Below, the minimum direct gap, surface energy and electron affinity are listed for 6 films that contain magnesium. These values were obtained from calculations with AM05 in SIESTA 5.4.2.

```
crystal	crystal structure	film	minimum direct gap (eV)	surface energy (J/m²)	electron affinity (eV)
SrMgTeSe(11-20)	R3m	4.3 Å	2.42	0.40	2.15
MgF2(110)	rutile	9.8 Å	5.74	0.69	2.68
MgS(001)	rock salt	12.9 Å	3.05	0.50	2.69
MgZnSe2(11-20)	P3m1	8.2 Å	2.56	0.36	3.55
MgCd2HgSe4(010)	Cm	4.3 Å	2.17	0.26	3.70
MgTe(10-10)	NiAs type	18.3 Å	1.36	0.52	4.40
```

The largest minimum direct gap in the table is found for MgF2(110) (5.74 eV), and the smallest for MgTe(10-10) (1.36 eV). The minimum direct gap and the electron affinity broadly run in opposite directions: the crystals with a larger minimum direct gap mostly have a smaller electron affinity. This does not hold for MgS(001) and SrMgTeSe(11-20). The minimum direct gap of MgS(001) is larger (3.05 eV against 2.42 eV), but its electron affinity is larger, at 2.69 eV against 2.15 eV.